Effective hole mass and formation energy for a set of crystals that contain magnesium

For 13 crystals that contain magnesium, we calculated the effective hole mass and formation energy with WC, using SIESTA, and collect the results in the following table.

```
crystal,structure,hole mass (mₑ),formation energy (eV/atom)
Mg2TiSiO6,Cm,3.374,-2.87
CaMgNF,I-4m2,0.858,-2.09
MgZn3O4,Amm2,0.692,-1.90
Mg2Zn5CdO8,Pm,0.670,-1.76
MgZn2CdO4,Pm,0.534,-1.68
Mg2Ge5SnO8,Pm,0.911,-1.51
MgGe3O4,P2_1/m,1.033,-1.49
Mg3CdSe4,Cm,0.432,-1.10
MgZn2CdS4,P3m1,0.517,-0.92
MgHgSi2S6,R3,0.629,-0.73
Mg2Zn2Te3Se,Pmm2,0.545,-0.63
Mg3ZnCd2Te6,Cm,0.255,-0.56
Mg2Ag2CS,P4mm,0.263,0.12
```

The formation energy ranges from -2.87 eV/atom for Mg2TiSiO6 to 0.12 eV/atom for Mg2Ag2CS. In most cases, a higher formation energy goes together with a smaller effective hole mass. The trend does not hold for MgGe3O4 and MgZn3O4. Although MgGe3O4 has the higher formation energy of the two (-1.49 eV/atom against -1.90 eV/atom), its effective hole mass is larger than that of MgZn3O4 (1.033 mₑ against 0.692 mₑ). The tendency is broken again by Mg2Zn2Te3Se and Mg3CdSe4. For Mg2Zn2Te3Se we find a higher formation energy than for Mg3CdSe4, namely -0.63 eV/atom against -1.10 eV/atom, and yet an effective hole mass of 0.545 mₑ, which is larger than the 0.432 mₑ found for Mg3CdSe4. If the table is split into the 3 crystals that contain sulfur and the others, the mean formation energy is -0.51 eV/atom for the first group and -1.56 eV/atom for the second.